Worked example: density of states near the Fermi level and defect formation energy of point defects in crystals that contain carbon

We start from 16 point defects in crystals that contain carbon. For each of them the table gives the density of states near the Fermi level and defect formation energy, calculated at the PBE level with GPAW.

```
crystal    crystal structure                                              defect  DOS within 0.4 eV of the Fermi level (states/eV per atom)  defect formation energy (eV)
ZrHfC2                  R-3m                   Hf interstitial, cell of 29 atoms                                                      0.244                        10.226
Zr3CN2                I4/mmm  Zr vacancy (next to 4 C and 2 N), cell of 29 atoms                                                      0.267                         5.854
ZrTa4C5                 R-3m          Ta vacancy (site 1 of 2), cell of 29 atoms                                                      0.262                         4.321
TiTaWC3                 Amm2          Ta vacancy (site 1 of 2), cell of 23 atoms                                                      0.330                         4.299
Ta3NbC4               P4/mmm                        Nb vacancy, cell of 31 atoms                                                      0.309                         4.271
Ta2VC3                 P-3m1                         V vacancy, cell of 23 atoms                                                      0.326                         4.213
Si3Ge3SnC                R3m          Ge vacancy (site 3 of 3), cell of 31 atoms                                                      0.100                         2.715
HfTi4C2N3                 Cm           N vacancy (site 1 of 3), cell of 29 atoms                                                      0.336                         2.513
Si7C                   P-43m          Si vacancy (next to 1 C), cell of 31 atoms                                                      0.218                         2.127
NbC              zinc blende                    C interstitial, cell of 33 atoms                                                      0.437                         1.712
Si5Ge2C3                  Cm    Si-on-C antisite (site 1 of 3), cell of 30 atoms                                                      0.131                         1.450
ZrTa5C6                P-3m1           C vacancy (site 2 of 3), cell of 35 atoms                                                      0.296                         0.237
HgSiSeC                    –                 Si vacancy, sheet, cell of 35 atoms                                                      0.349                         0.179
TaNbC2                 P-6m2                 Nb-on-Ta antisite, cell of 36 atoms                                                      0.761                         0.041
Si2GeC                  P3m1   Ge-on-Si antisite (site 5 of 6), cell of 36 atoms                                                      0.181                         0.017
HfTi2MoC4               P2/m                 Hf-on-Mo antisite, cell of 32 atoms                                                      0.321                        −1.530
```

We looked for a link between the density of states near the Fermi level and the defect formation energy in this table and found none that is clear.